For 6 crystals that contain oxygen I calculated the maximum atomic spin moments with PBEsol+U, using ABINIT 10.8.3, and the following table sets out the results. For the structures I relied on a prior relaxation with PBE, a separate method from the one behind these numbers. Unlike the other values, the mean atomic mass follows from the chemical formula and not from the calculations.

| crystal | structure | max. spin moment of an atom (μB) | mean atomic mass (u) |
|---|---|---|---|
| Gd2O3 | P-3m1 | 7.00 | 72 |
| VMnO3 | R-3 | 4.36 | 31 |
| V2Mn2O7 | C2/m | 4.37 | 29 |
| VMn2PO7 | Cm | 4.42 | 28 |
| TiVO4 | Cmmm | 0.99 | 27 |
| Mn2P2O7 | C2/m | 4.52 | 26 |

Of the crystals in the table, Gd2O3 has the largest maximum atomic spin moment (7.00 μB) and TiVO4 the smallest (0.99 μB). A plot of maximum atomic spin moment against mean atomic mass for these crystals would show no clear trend.